A table of crystals of space group P3m1 with transverse speed of sound, bulk modulus and elastic constant C11

This table lists 7 crystals of space group P3m1. For each one it gives the transverse speed of sound, bulk modulus and elastic constant C11. All values were calculated with PET-OMAD-S in UPET.

| crystal | transverse speed of sound (km/s) | bulk modulus (GPa) | C11 (GPa) |
|---|---|---|---|
| Zn2CdTe3 | 1.84 | 45.0 | 74.4 |
| AlIn2Sb2P | 2.20 | 50.2 | 86.4 |
| GaIn2As3 | 2.24 | 55.4 | 97.1 |
| Al3In3As5P | 2.51 | 61.5 | 105.5 |
| Zn2CdS3 | 2.44 | 68.8 | 108.0 |
| Al2GaPN2 | 4.17 | 131.6 | 212.6 |
| Hf2NbC2N | 3.77 | 253.0 | 465.4 |

Which crystal has the highest bulk modulus? That's Hf2NbC2N, at 253.0 GPa. The lowest belongs to Zn2CdTe3, at 45.0 GPa. If you rank by the elastic constant C11, you've also ranked by the bulk modulus. The two orders are identical.